### Calculated minimum direct gaps of crystals that contain rubidium

Calculations with PBE+D3 in CP2K gave the minimum direct gaps of 9 crystals that contain rubidium. The table shows the results. The geometries come from an earlier relaxation with PBEsol. The formula alone gives the mean atomic mass. No calculation is needed for it.

| crystal | structure | mean atomic mass (u) | minimum direct gap (eV) |
|---|---|---|---|
| Cs2RbI3 | I4/mmm | 122.00 | 3.80 |
| Rb2LuAgI6 | Fm-3m | 121.52 | 2.30 |
| CsRbSn2Pb2O7 | P3 | 75.55 | 2.95 |
| Rb2CuBiCl6 | P-3m1 | 65.62 | 1.93 |
| Rb2CuSbCl6 | P-3m1 | 56.89 | 1.74 |
| Rb2CuAsCl6 | P-3m1 | 52.21 | 1.34 |
| RbK2Cl3 | I4/mmm | 45.00 | 5.14 |
| RbLiS2 | P3m1 | 39.13 | 1.40 |
| RbAlO2 | Fd-3m | 36.11 | 3.43 |

In this table, the minimum direct gap of RbK2Cl3 is the largest, at 5.14 eV. That of Rb2CuAsCl6 is the smallest, at 1.34 eV. Knowing the mean atomic mass of a crystal here says little about its minimum direct gap.

Along Rb2CuAsCl6 1.34 eV, Rb2CuSbCl6 1.74 eV, Rb2CuBiCl6 1.93 eV, only one element is replaced, each time by the next one down its group. Each step raises the minimum direct gap. The 3 crystals that contain copper have a mean minimum direct gap of 1.67 eV. The others have a mean of 3.17 eV.